This table gives the elastic constant C11, formation energy and elastic constant C13 of 8 crystals that contain hafnium. The figures were calculated, using PET-OMAD-S within UPET. The mean atomic mass is simply read off from the formula of each crystal, not obtained from the calculations.

```
crystal     structure  C11 (GPa)  formation energy (eV/atom)  mean atomic mass (u)  C13 (GPa)
BaHfAg2Sb4       P4mm       88.7                     −0.4066                127.33         45
CaHfCd2Sn4     P4/mmm       78.0                     −0.3014                114.78         45
ScHfRu2        P4/mmm      319.9                     −0.6923                106.40         86
HfMoC             R3m      320.5                     −0.4537                 95.48        116
HfRhSiP        P4/nmm      137.4                     −0.8409                 85.11         99
ZrHf2C3         P-3m1      421.4                     −0.9837                 80.71        140
HfV4Si3        I4/mcm      370.5                     −0.4911                 58.31         86
ZrHfTi2N4         R3m      440.1                     −1.9301                 52.68        184
```

The highest elastic constant C11 in the table belongs to ZrHfTi2N4, at 440.1 GPa, and the lowest to CaHfCd2Sn4, at 78.0 GPa. As a general trend, a crystal with a higher elastic constant C11 tends to have a lower mean atomic mass. One case running against this is BaHfAg2Sb4, whose elastic constant C11 (88.7 GPa) exceeds that of CaHfCd2Sn4 (78.0 GPa) while its mean atomic mass (127.33 u) is higher than that of CaHfCd2Sn4 (114.78 u).